Films with (110) faces: calculated surface energy, mean nearest-neighbour distance and ionisation energy

We calculated the surface energy, mean nearest-neighbour distance and ionisation energy of 14 films with (110) faces with r2SCAN in VASP. The results are collected in the table below.

\begin{tabular}{lrrrrr}
\hline
crystal & crystal structure & film & surface energy (J/m²) & mean nearest-neighbour distance (Å) & ionisation energy (eV) \\
\hline
CdZnS2(110) & I-42d & 6.0 Å & 0.5 & 2.3253 & 6.19 \\
ZnSe(110) & zinc blende & 11.9 Å & 0.4 & 2.4146 & 5.95 \\
LiF(110) & rock salt & 7.2 Å & 1.0 & 1.9145 & 7.55 \\
GaAs(110) & zinc blende & 22.0 Å & 0.7 & 2.4440 & 5.14 \\
TlI(110) & CsCl type & 14.9 Å & 0.1 & 3.5772 & 5.74 \\
HgTe(110) & zinc blende & 9.2 Å & 0.1 & 2.7714 & 5.14 \\
ZnS(110) & zinc blende & 9.5 Å & 0.6 & 2.2876 & 6.28 \\
AlN(110) & rock salt & 10.0 Å & 3.6 & 1.9569 & 4.72 \\
CuInS2(110) & I-42d & 3.9 Å & 0.4 & 2.3077 & 5.57 \\
SiGeO4(110) & I4\_1md & 4.3 Å & 1.2 & 1.7347 & 9.10 \\
Cs2PtF6(110) & Fm-3m & 9.5 Å & 0.2 & 2.2077 & 6.95 \\
ScNiSb(110) & half-Heusler & 8.5 Å & 1.5 & 2.5301 & 3.88 \\
AgGaS2(110) & I-42d & 10.0 Å & 0.5 & 2.3072 & 6.19 \\
Rb2SiF6(110) & Fm-3m & 5.9 Å & 0.2 & 1.9562 & 8.45 \\
\hline
\end{tabular}

In general, the mean nearest-neighbour distance is smaller where the ionisation energy is higher, although there are exceptions. CdZnS2(110) and AlN(110) do not follow this tendency. CdZnS2(110) has the higher ionisation energy (6.19 eV against 4.72 eV), but its mean nearest-neighbour distance is larger (2.3253 Å against 1.9569 Å). Split the table in two groups. The 3 crystals that contain fluorine have a mean ionisation energy of 7.65 eV, and all others have a mean of 5.81 eV. The ionisation energy is highest for SiGeO4(110), at 9.10 eV, and lowest for ScNiSb(110), at 3.88 eV.